## Crystals of space group R-3m that contain boron: calculated longitudinal speed of sound, Poisson's ratio, density and Young's modulus

Calculated longitudinal speed of sound, Poisson's ratio, density and Young's modulus of 7 crystals of space group R-3m that contain boron are collected in the table. All values were obtained with PBEsol in GPAW 26.7.0.

| crystal | longitudinal speed of sound (km/s) | Poisson's ratio | density (g/cm³) | Young's modulus (GPa) |
|---|---|---|---|---|
| ScTi2B6 | 11.6 | 0.114 | 4.30 | 562.9 |
| LuHf2B6 | 7.1 | 0.127 | 10.91 | 537.0 |
| Lu2HfB6 | 6.9 | 0.128 | 10.47 | 475.9 |
| Ta2WB6 | 6.7 | 0.255 | 12.60 | 466.5 |
| Y2HfB6 | 8.1 | 0.137 | 7.03 | 438.0 |
| TaW2B6 | 6.4 | 0.295 | 12.81 | 397.8 |
| Mg2HfB6 | 8.4 | 0.176 | 5.60 | 364.3 |

TaW2B6 has the highest density in the table, and ScTi2B6 has the lowest density. A higher longitudinal speed of sound is, in most cases, accompanied by a lower density. Compared with Lu2HfB6, LuHf2B6 has a higher longitudinal speed of sound (7.1 km/s against 6.9 km/s) but a higher density (10.91 g/cm³ against 10.47 g/cm³), contrary to the trend.